**Computed band gaps for crystals that contain caesium**

For 9 crystals that contain caesium, the band gaps were calculated with B3PW91 using PySCF 2.15.1 and are given below. The structures used here had been relaxed with PBEsol in a previous step. The mean atomic mass is not a calculated result but follows directly from the formula.

```
crystal         structure  mean atomic mass (u)  band gap (eV)
CsPbI3   cubic perovskite                144.16          1.901
CsBaI3   cubic perovskite                130.19          4.739
CsSrI3   cubic perovskite                120.25          4.906
CsRbI2              P-3m1                118.04          5.290
CsRbIBr            P4/mmm                106.30          5.445
CsRbBr2             P-3m1                 94.55          6.066
CsCl            CsCl type                 84.18          7.132
CsF             rock salt                 75.95          7.746
CsRbCl2             P-3m1                 72.32          6.792
```

Of the crystals listed, CsF has the largest band gap (7.746 eV) and CsPbI3 the smallest (1.901 eV). The mean atomic mass and the band gap tend to run in opposite directions: a higher mean atomic mass usually comes with a smaller band gap. The tendency fails for CsCl and CsRbCl2. Although CsCl has the higher mean atomic mass, 84.18 u against 72.32 u, its band gap of 7.132 eV is larger than the 6.792 eV of CsRbCl2. The band gap decreases steadily down the group in the series CsRbCl2 6.792 eV, CsRbBr2 6.066 eV, CsRbI2 5.290 eV. A mean band gap of 4.456 eV is found for the 5 crystals that contain iodine, against 6.934 eV for the remaining ones.